Crystals of two elements: densities of states near the Fermi level

The table lists the densities of states near the Fermi level of 12 crystals of two elements, calculated with MS2 in GPAW. We use crystal structures that PBEsol relaxed beforehand. The mean atomic mass in the table follows from the formula rather than from the calculations.

<table>
<tr><th>crystal</th><th>mean atomic mass (u)</th><th>DOS within 0.2 eV of the Fermi level (states/eV per atom)</th></tr>
<tr><td>TiZn3 (Cu3Au type)</td><td>61.00</td><td>0.75</td></tr>
<tr><td>CoPt (P4/mmm)</td><td>127.01</td><td>0.72</td></tr>
<tr><td>CuSe (wurtzite)</td><td>71.26</td><td>0.69</td></tr>
<tr><td>AlRh (NiAs type)</td><td>64.95</td><td>0.61</td></tr>
<tr><td>YAl2 (cubic Laves)</td><td>47.62</td><td>0.53</td></tr>
<tr><td>MnBi (NiAs type)</td><td>131.96</td><td>0.43</td></tr>
<tr><td>CuSn4 (Ccce)</td><td>107.68</td><td>0.41</td></tr>
<tr><td>Al3Cu2 (Immm)</td><td>41.61</td><td>0.35</td></tr>
<tr><td>HfGe2 (Cmcm)</td><td>107.92</td><td>0.26</td></tr>
<tr><td>GeSn (P3m1)</td><td>95.67</td><td>0.10</td></tr>
<tr><td>NbN (WC type)</td><td>53.46</td><td>0.10</td></tr>
<tr><td>WSi2 (I4/mmm)</td><td>80.00</td><td>0.08</td></tr>
</table>

Of all entries, TiZn3 has the highest density of states near the Fermi level, at 0.75 states/eV per atom, and WSi2 the lowest density of states near the Fermi level, at 0.08 states/eV per atom. Knowing the density of states near the Fermi level of a crystal in this table tells us little about its mean atomic mass.